**Overview of defect formation energy and density of states near the Fermi level in point defects in crystals that contain zirconium**

The table below lists the defect formation energy and density of states near the Fermi level of 17 point defects in crystals that contain zirconium, all calculated with r2SCAN in GPAW.

| crystal | crystal structure | defect | defect formation energy (eV) | DOS within 0.4 eV of the Fermi level (states/eV per atom) |
|---|---|---|---|---|
| Zr3Ta3Al2C4 | P-3m1 | Ta vacancy (6-fold site), cell of 35 atoms | 7.06 | 0.36 |
| ZrMo2 | cubic Laves | Zr vacancy, cell of 23 atoms | 5.74 | 0.80 |
| Zr3Hf2CN4 | R3m | Zr vacancy (site 1 of 3), cell of 29 atoms | 5.16 | 0.25 |
| ZrSi | Pnma | Zr vacancy, cell of 31 atoms | 4.08 | 0.38 |
| ZrTiN | Pmn2_1 | Ti vacancy, cell of 23 atoms | 3.77 | 0.57 |
| ZrTi3Si4 | Cmc2_1 | Zr vacancy, cell of 31 atoms | 3.58 | 0.45 |
| Zr2TiN3 | P2/m | C interstitial, cell of 25 atoms | 3.39 | 0.33 |
| ZrTi2N3 | P-3m1 | N vacancy (next to 3 Ti and 3 Zr), cell of 23 atoms | 3.30 | 0.41 |
| ZrHfTi2Si8 | Pm | Ti vacancy (site 2 of 2), cell of 23 atoms | 3.26 | 0.28 |
| Zr6Al2Fe | P-62m | Al vacancy, cell of 26 atoms | 2.79 | 1.08 |
| Zr2TaC | P6_3/mmc | Ta interstitial, cell of 33 atoms | 1.76 | 0.62 |
| Zr2TaC2N | I4/mmm | H interstitial, cell of 31 atoms | 1.37 | 0.25 |
| MgZrInC | P-6m2 | Mg-on-In antisite (next to 6 In and 6 Zr), cell of 32 atoms | 1.12 | 0.32 |
| ZrZn2 | cubic Laves | Zn-on-Zr antisite, cell of 24 atoms | 1.04 | 0.73 |
| ZrHfTa2Si4 | Pmm2 | Ta-on-Zr antisite, cell of 32 atoms | 0.27 | 0.42 |
| Zr3N2 | R-3c | B interstitial, cell of 31 atoms | -0.65 | 0.41 |
| ZrNbCN | R3m | Zr-on-Nb antisite, cell of 28 atoms | -1.12 | 0.30 |

The defect formation energy ranges from -1.12 eV for the Zr-on-Nb antisite in ZrNbCN up to 7.06 eV for the Ta vacancy in Zr3Ta3Al2C4. Set against each other, the density of states near the Fermi level and the defect formation energy of these crystals show no clear connection.